# Table of minimum direct gap and effective electron mass for crystals that contain indium

The following table holds results for 7 crystals that contain indium, namely their minimum direct gap and effective electron mass. These were computed with rSCAN in GPAW 26.7.0. Before these calculations, the structures had been relaxed with a different method, r2SCAN.

| crystal | minimum direct gap (eV) | electron mass (mₑ) |
|---|---|---|
| BeIn2P2S (P-6m2) | 0.77 | 0.384 |
| In5As3P2 (Imm2) | 0.35 | 0.028 |
| InF3 (R-3c) | 5.08 | 0.498 |
| AlGaIn2As4 (P-42m) | 0.71 | 0.053 |
| ScInCu2O4 (C2/m) | 1.59 | 0.536 |
| YIn5N6 (P-3m1) | 0.83 | 0.116 |
| AlGa2In3P6 (Pm) | 1.56 | 0.130 |

Looking at the effective electron mass column, ScInCu2O4 comes out on top with 0.536 mₑ and In5As3P2 at the bottom with 0.028 mₑ. Across most of the table, the crystals with a larger effective electron mass are also the ones with a larger minimum direct gap. This does not hold for BeIn2P2S and YIn5N6. Although BeIn2P2S has the larger effective electron mass of the two (0.384 mₑ against 0.116 mₑ), its minimum direct gap is smaller, at 0.77 eV against 0.83 eV.